A table of surface energy, density of states near the Fermi level and mean nearest-neighbour distance for films with (001) faces

For 9 films with (001) faces we list here the surface energy, density of states near the Fermi level and mean nearest-neighbour distance, which were obtained from calculations with PBEsol, carried out in GPAW.

```
crystal           crystal structure    film  surface energy (J/m²)  DOS within 0.2 eV of the Fermi level (states/eV per atom)  mean nearest-neighbour distance (Å)
SnC(001)                       Pnnm   7.1 Å                  0.728                                                       0.27                                 1.81
AlMoB(001)                     Cmcm   9.3 Å                  3.061                                                       0.44                                 2.14
MoP4(001)                      C2/c   8.1 Å                  1.197                                                       0.37                                 2.22
MoGe(001)                     P2_13   9.9 Å                  2.006                                                       0.70                                 2.52
Ti2SiGe3(001)                  P2/c   4.3 Å                  1.665                                                       0.73                                 2.54
TiTa2Si3Ge3(001)                 C2  13.3 Å                  2.393                                                       0.62                                 2.60
Al4Cu(001)                     I4/m   7.9 Å                  1.066                                                       0.31                                 2.61
WGe2(001)                    I4/mmm   8.2 Å                  1.774                                                       0.66                                 2.67
CdSe(001)                 rock salt   8.5 Å                  0.336                                                       0.18                                 2.76
```

Of the crystals listed, Ti2SiGe3(001) has the highest density of states near the Fermi level, 0.73 states/eV per atom, and CdSe(001) the lowest, at 0.18 states/eV per atom. The surface energy broadly follows the density of states near the Fermi level, so that crystals whose density of states near the Fermi level is higher tend to have a surface energy that is higher too. Compare Ti2SiGe3(001) and AlMoB(001). Although the density of states near the Fermi level of Ti2SiGe3(001) is higher (0.73 states/eV per atom against 0.44 states/eV per atom), its surface energy (1.665 J/m²) is lower than the 3.061 J/m² of AlMoB(001). Grouping the crystals shows a mean density of states near the Fermi level of 0.68 states/eV per atom for the 4 that contain germanium, set against 0.31 states/eV per atom for all the others.